The table below lists the maximum shift of a host atom and gap between filled and empty levels of 12 point defects in crystals that contain nitrogen, which I calculated with r2SCAN in the unnamed code.

```
crystal     crystal structure                                                    defect  max. shift of a host atom (Å)  gap between filled and empty levels (eV)
ScInN2                   R-3m                N vacancy (next to 6 Sc), cell of 31 atoms                          0.069                                       0.0
Ge5SnN8                    Pm                 N vacancy (site 5 of 8), cell of 27 atoms                          0.164                                       0.1
YSc2InN4                  R3m        N vacancy (next to 3 In and 3 Y), cell of 31 atoms                          0.057                                       0.0
Zr4BrN4Cl3                  –  Br-on-Cl antisite (site 2 of 2), sheet, cell of 36 atoms                          0.036                                       2.2
ZrHf2N4                  Cmcm                       Hf-on-Zr antisite, cell of 42 atoms                          0.022                                       0.3
Al3BN4                 Cmc2_1                         Al interstitial, cell of 33 atoms                          0.933                                       0.9
AlGaIn2N4                  Pm                       Al-on-Ga antisite, cell of 32 atoms                          0.052                                       1.4
Y6ScGaN8                 C2/m          Ga-on-Y antisite (site 3 of 3), cell of 32 atoms                          0.588                                       1.1
Si2GeN4                  Imma                Si vacancy (4-fold site), cell of 55 atoms                          0.260                                       0.0
GaN               zinc blende                               N vacancy, cell of 31 atoms                          0.046                                       0.0
ScAl2InN4                P3m1                       In-on-Sc antisite, cell of 32 atoms                          0.103                                       1.8
YSc3AlN5                  R3m                 N vacancy (site 3 of 5), cell of 29 atoms                          0.146                                       0.0
```

Comparing gap between filled and empty levels with maximum shift of a host atom across these crystals gives no recognisable trend.